We ran LDA calculations in SIESTA on 9 crystals of three elements and collected their effective electron masses in the table below. Keep in mind that the geometries were taken from a PBE+D3(BJ) relaxation done beforehand. The mean atomic mass column is taken from the formula, not from any of the runs.

```
crystal,structure,electron mass (mₑ),mean atomic mass (u)
MgSnO2,Imma,0.281,43.8
SnSeS,Cm,0.357,76.6
TaSbBr8,P2/m,0.483,94.2
MoSeS,P6_3mc,0.540,69.0
WSeS,P-6m2,0.560,98.3
B2PN,Pmm2,0.564,16.7
W3MoO8,Imm2,0.632,64.6
CdSnO2,Imma,0.746,65.8
ZrPtS4,P-1,0.847,69.1
```

The effective electron mass ranges from 0.281 mₑ for MgSnO2 up to 0.847 mₑ for ZrPtS4. Do not look for a trend between the effective electron mass and the mean atomic mass here, because the table does not show one.